The following table gives calculated values of minimum direct gap, volume per atom and density for 14 crystals that contain oxygen. The calculations were carried out in the unnamed plane-wave code at the r2SCAN+D3(BJ) level.

\begin{tabular}{lrrrr}
\hline
crystal & structure & minimum direct gap (eV) & volume per atom (Å³) & density (g/cm³) \\
\hline
Lu2O3 & R-3 & 4.32 & 14.27 & 9.3 \\
HfZnO3 & R-3 & 4.93 & 11.43 & 8.5 \\
GaCuW2O8 & P2 & 0.71 & 10.59 & 8.2 \\
LiTaO3 & R3c & 4.42 & 10.38 & 7.5 \\
In2O3 & Cmc2\_1 & 1.38 & 12.33 & 7.5 \\
GaInO3 & R-3c & 2.24 & 10.63 & 7.3 \\
MoO2 & R3m & 1.61 & 11.22 & 6.3 \\
ScInCdO4 & R3m & 1.77 & 13.61 & 5.9 \\
MgSb2O6 & C2/m & 2.16 & 12.17 & 5.5 \\
MgGeO3 & R-3 & 5.09 & 9.60 & 5.0 \\
MgZnO2 & P-4m2 & 2.56 & 11.68 & 4.3 \\
TiWO5 & I4mm & 1.09 & 17.20 & 4.3 \\
CO2 & P4\_12\_12 & 7.70 & 7.43 & 3.3 \\
TiSiO4 & P-6m2 & 4.44 & 20.36 & 1.9 \\
\hline
\end{tabular}

Comparing the minimum direct gap with the density, we find no consistent pattern in these data. The calculated density reaches its largest value for Lu2O3, namely 9.3 g/cm³, and its smallest for TiSiO4, namely 1.9 g/cm³.